Computed density, shear modulus and transverse speed of sound of crystals that contain hafnium

Below are 8 crystals that contain hafnium with their density, shear modulus and transverse speed of sound. All values are calculated: PET-MAD-S 1.6, run in UPET.

```
crystal     structure  density (g/cm³)  shear modulus (GPa)  transverse speed of sound (km/s)
HfTiC2           Pmmn              9.1                176.2                             4.395
Hf2TiC2N         I4mm             10.6                173.9                             4.042
HfTiN2          P-3m1             10.0                142.3                             3.778
ZrHf2TiN4          Cm             10.2                135.4                             3.652
Hf2Ta2NbC5       Imm2             12.5                158.3                             3.564
ZrHf5C2N4        C2/m             12.2                154.3                             3.554
HfPdGe2        P4/mmm             10.9                 37.6                             1.858
ZrHf3Re8         P3m1             17.1                 50.9                             1.724
```

- Crystals with a higher shear modulus mostly have a higher transverse speed of sound too.
- One exception: Hf2Ta2NbC5 has a higher shear modulus than HfTiN2, 158.3 GPa against 142.3 GPa, but its transverse speed of sound is lower, 3.564 km/s against 3.778 km/s.
- Crystals that contain carbon (4 of them) show a mean shear modulus of 165.7 GPa. The others show 91.6 GPa.